**Films that contain phosphorus, mean nearest-neighbour distance and band gap**

For each of 10 films that contain phosphorus, the mean nearest-neighbour distance and band gap were calculated with PBE, using GPAW, and are entered in the table.

| crystal | crystal structure | film | mean nearest-neighbour distance (Å) | band gap (eV) |
|---|---|---|---|---|
| Al3PN2(110) | Cmc2_1 | 15.1 Å | 1.975 | 2.37 |
| Li3PS4(100) | I-42m | 11.2 Å | 2.176 | 2.15 |
| MnP(001) | Pnma | 11.7 Å | 2.277 | 0.00 |
| Li3PSe4(100) | I-42m | 11.9 Å | 2.332 | 1.43 |
| GaAlP2(11-20) | P3m1 | 7.7 Å | 2.349 | 1.79 |
| AlP(110) | zinc blende | 11.6 Å | 2.359 | 1.28 |
| CoPtW2P2(100) | Pmn2_1 | 4.0 Å | 2.360 | 0.00 |
| ZrHfNiP(010) | P2_1/m | 7.2 Å | 2.451 | 0.00 |
| TaNbAsP(010) | Pc | 4.8 Å | 2.530 | 0.00 |
| KMnP(100) | P4/nmm | 5.7 Å | 2.586 | 0.00 |

On the whole, crystals with a larger band gap have a smaller mean nearest-neighbour distance, though not without exception. Against the trend, AlP(110) has a mean nearest-neighbour distance of 2.359 Å, larger than the 2.277 Å of MnP(001), even though its band gap of 1.28 eV is larger than the 0.00 eV of MnP(001). KMnP(100) has the largest mean nearest-neighbour distance, at 2.586 Å. Al3PN2(110) has the smallest, at 1.975 Å.